All values in the table come from PBE calculations in GPAW 26.7.0, and they cover the mean nearest-neighbour distance and density of states near the Fermi level of 7 films that contain zirconium.

```
crystal        crystal structure                    film  mean nearest-neighbour distance (Å)  DOS within 0.2 eV of the Fermi level (states/eV per atom)
ZrC(001)                       –  9 Å, Zr at the surface                                 2.30                                                       0.17
ZrMoN2(11-20)              P-6m2                   5.5 Å                                 2.10                                                       0.27
ZrTaC2(110)               P4/mmm                   4.6 Å                                 2.21                                                       0.31
ZrN(10-10)             NiAs type                  11.1 Å                                 2.25                                                       0.39
ZrMoTe8(100)                P422                   6.6 Å                                 2.80                                                       0.63
ZrAl(11-20)              WC type                   7.7 Å                                 2.86                                                       0.80
ZrNi(001)                      –  8 Å, Ni at the surface                                 2.57                                                       0.95
```

Where the density of states near the Fermi level is higher, the mean nearest-neighbour distance tends to be larger too. Compare ZrTaC2(110) with ZrC(001). The density of states near the Fermi level of ZrTaC2(110) is higher (0.31 states/eV per atom against 0.17 states/eV per atom), and still its mean nearest-neighbour distance of 2.21 Å is smaller than that of ZrC(001), which is 2.30 Å. In terms of mean nearest-neighbour distance, the range runs from 2.10 Å for ZrMoN2(11-20) up to 2.86 Å for ZrAl(11-20).